# Table of Young's modulus and elastic constant C13 for crystals that contain hydrogen

None of the numbers below were measured. The Young's modulus and elastic constant C13 of these 17 crystals that contain hydrogen were calculated with PBEsol in VASP. One caution applies here. Whether every one of these crystals can be made is not something such calculations reveal, and some are known only on paper.

```json
[
  {"crystal": "K4HBr3", "structure": "P4/mmm", "Young's modulus (GPa)": 21.21, "C13 (GPa)": 4.8},
  {"crystal": "KHBr2", "structure": "I4/mcm", "Young's modulus (GPa)": 18.19, "C13 (GPa)": 6.8},
  {"crystal": "K4NiPtH4", "structure": "P4/mmm", "Young's modulus (GPa)": 27.25, "C13 (GPa)": 7.9},
  {"crystal": "KHCl2", "structure": "I4/mcm", "Young's modulus (GPa)": 21.70, "C13 (GPa)": 8.0},
  {"crystal": "K2ZnH4", "structure": "I4/mmm", "Young's modulus (GPa)": 43.29, "C13 (GPa)": 11.9},
  {"crystal": "AlH3", "structure": "R-3c", "Young's modulus (GPa)": 101.31, "C13 (GPa)": 19.8},
  {"crystal": "SrHCl", "structure": "P6_3/mmc", "Young's modulus (GPa)": 63.24, "C13 (GPa)": 23.7},
  {"crystal": "Na2ScH4ClO4", "structure": "P4/nmm", "Young's modulus (GPa)": 33.30, "C13 (GPa)": 25.6},
  {"crystal": "Na2GaH4ClO4", "structure": "P4/nmm", "Young's modulus (GPa)": 42.22, "C13 (GPa)": 25.8},
  {"crystal": "CaAlSiH", "structure": "P3m1", "Young's modulus (GPa)": 98.80, "C13 (GPa)": 28.2},
  {"crystal": "LiHF2", "structure": "R-3m", "Young's modulus (GPa)": 52.08, "C13 (GPa)": 31.2},
  {"crystal": "Ga2PbH2", "structure": "P-3m1", "Young's modulus (GPa)": 65.52, "C13 (GPa)": 31.2},
  {"crystal": "MgH2", "structure": "rutile", "Young's modulus (GPa)": 81.25, "C13 (GPa)": 31.6},
  {"crystal": "MgAlHC", "structure": "P4/mmm", "Young's modulus (GPa)": 202.80, "C13 (GPa)": 43.4},
  {"crystal": "MgGaHC", "structure": "P4/mmm", "Young's modulus (GPa)": 170.23, "C13 (GPa)": 46.6},
  {"crystal": "MgInHC", "structure": "P4/mmm", "Young's modulus (GPa)": 132.83, "C13 (GPa)": 52.7},
  {"crystal": "ZrTi3H8", "structure": "I4/mmm", "Young's modulus (GPa)": 74.73, "C13 (GPa)": 122.1}
]
```

The elastic constant C13 generally follows the Young's modulus. Crystals with a higher Young's modulus mostly show a higher elastic constant C13, even if not all of them do. AlH3 and LiHF2 go against this trend. AlH3 has the higher Young's modulus (101.31 GPa against 52.08 GPa), yet its elastic constant C13 is lower, at 19.8 GPa against 31.2 GPa. Likewise, MgAlHC has a higher Young's modulus than ZrTi3H8 (202.80 GPa and 74.73 GPa respectively), yet its elastic constant C13 is lower: 43.4 GPa, compared with 122.1 GPa for ZrTi3H8.